**Results for films that contain copper: density of states near the Fermi level and net spin moment per atom**

Calculated with PBE in SIESTA, the density of states near the Fermi level and net spin moment per atom of 14 films that contain copper are collected in the table below. Structures used here come from an earlier relaxation with PBEsol.

```
crystal         crystal structure                    film  DOS within 0.2 eV of the Fermi level (states/eV per atom)  net moment per atom (μB)
Co2Cu(001)                   P2/m                   6.1 Å                                                        1.0                       1.2
Ni2Cu3(110)                I4/mmm                   3.5 Å                                                        1.2                       0.2
MnCu2Sn(100)                 Ama2                   6.4 Å                                                        0.7                       0.9
Co3Cu2(001)                  C2/m                   7.9 Å                                                        1.0                       1.0
MgCuO2(100)                Pmn2_1                   8.3 Å                                                        0.6                       0.1
CoCu3(001)                   C2/c                   5.3 Å                                                        0.9                       0.4
CsCuBrCl2(100)               Cmcm                   7.2 Å                                                        0.6                       0.2
CoNiCu(010)                  Imm2                   8.8 Å                                                        1.2                       0.8
NiCuO4(110)                  Imma                   6.0 Å                                                        0.5                       0.2
Co2NiCu(100)               I4/mmm                   3.4 Å                                                        1.1                       1.1
AlCoCu(110)          half-Heusler                   7.7 Å                                                        0.8                       0.5
NiCuPd2(110)                    –  8 Å, Cu at the surface                                                        1.4                       0.3
Ni2Cu(100)                 I4/mmm                   4.9 Å                                                        1.6                       0.4
Mn2Cu3(100)                  C2/m                   3.7 Å                                                        0.7                       1.7
```

There is no clear link between density of states near the Fermi level and net spin moment per atom among these crystals. With 1.7 μB, Mn2Cu3(100) has the largest net spin moment per atom listed, while MgCuO2(100) has the smallest at 0.1 μB.